All of the numbers in the following table come from calculations with PBEsol, run in the unnamed plane-wave code. They give the band gap and surface energy of 6 films with (110) faces that contain hydrogen.

| crystal | crystal structure | film | band gap (eV) | surface energy (J/m²) |
|---|---|---|---|---|
| HC2N3(110) | Cmc2_1 | 11.6 Å | 3.0 | 0.399 |
| LiH(110) | rock salt | 12.6 Å | 2.7 | 0.812 |
| Cs2PtH3F3(110) | Fmm2 | 9.3 Å | 2.5 | 0.154 |
| Li4HN(110) | I4_1/a | 5.1 Å | 1.6 | 0.879 |
| LaH3(110) | Fm-3m | 7.8 Å | 0.9 | 0.845 |
| LaH2(110) | fluorite | 7.9 Å | 0.0 | 0.948 |

If we sort the table by band gap, HC2N3(110) comes out on top with 3.0 eV, and LaH2(110) sits at the bottom with 0.0 eV. There is a clear inverse trend between the surface energy and the band gap. On the whole, the crystals with a higher surface energy show a smaller band gap. We should not expect the rule to hold for every pair. For HC2N3(110) and Cs2PtH3F3(110), the surface energy values are 0.399 J/m² and 0.154 J/m², so HC2N3(110) has the higher one, but the band gap values are 3.0 eV and 2.5 eV, and the band gap of HC2N3(110) is larger.